Crystals that contain calcium: bulk modulus, formation energy and Young's modulus

For 10 crystals that contain calcium we calculated the bulk modulus, formation energy and Young's modulus with LDA in Quantum ESPRESSO. The values are set out in the following table.

```
crystal    structure  bulk modulus (GPa)  formation energy (eV/atom)  Young's modulus (GPa)
Ca2PI           R-3m                  41                     -1.6240                     64
Ca2PBr          R-3m                  43                     -1.7562                     66
Ca2PCl          R-3m                  44                     -1.8232                     68
Ca4Se3O        Pm-3m                  64                     -2.1514                    105
Ca4SeO3        Pm-3m                  91                     -2.6501                    153
Ca2SiGeO6      Fm-3m                 229                     -2.9578                    372
CaO        rock salt                 129                     -3.3702                    213
SrCaTi2O6      Fm-3m                 203                     -3.5352                    304
Sr2CaF6        P-3m1                  91                     -4.1913                    103
CaF2        fluorite                 102                     -4.2179                    123
```

The highest formation energy belongs to Ca2PI (-1.6240 eV/atom) and the lowest to CaF2 (-4.2179 eV/atom). There is a general tendency for the bulk modulus to be lower where the formation energy is higher. Compare Ca2SiGeO6 with Sr2CaF6: formation energy -2.9578 eV/atom against -4.1913 eV/atom, bulk modulus 229 GPa against 91 GPa. Here the higher formation energy comes with a higher bulk modulus, contrary to the tendency. SrCaTi2O6 and CaF2 are a further exception: SrCaTi2O6 has the higher formation energy (-3.5352 eV/atom against -4.2179 eV/atom), yet its bulk modulus, at 203 GPa, is higher than that of CaF2 at 102 GPa. Down one group of the periodic table, the formation energy climbs step by step: Ca2PCl -1.8232 eV/atom, Ca2PBr -1.7562 eV/atom, Ca2PI -1.6240 eV/atom.